For 14 crystals that contain silicon, the table gives the band gap and Poisson's ratio as we calculate them with PBE, using VASP 6.6.1.

```
crystal   structure  band gap (eV)  Poisson's ratio
Nb3Si         Pm-3n           0.00             0.30
Na2CdSi       F-43m           0.00             0.30
Pd2SiGe      P4/mmm           0.00             0.42
Si5Ge3        P-43m           0.53             0.20
HfTiSiGe       Pmma           0.00             0.37
SiPbC2        I-42d           1.48             0.20
NbSiC2        P-4m2           0.00             0.38
Si5Pb          P3m1           0.00             0.26
Mg6SiGe2       Immm           0.17             0.17
ZrRuSi2      P4/mmm           0.00             0.42
SiSn3         P-4m2           0.00             0.25
ZrTaSi2        Pmmm           0.00             0.30
La3InSi       Pm-3m           0.00             0.26
HfVSi2         Pmmm           0.00             0.32
```

Sorting the rows by band gap shows that the Poisson's ratio mostly drops along the way, so a larger band gap tends to mean a lower Poisson's ratio. SiPbC2 and Mg6SiGe2 go against this tendency. The band gap of SiPbC2 is larger (1.48 eV against 0.17 eV), yet its Poisson's ratio is higher (0.20 against 0.17).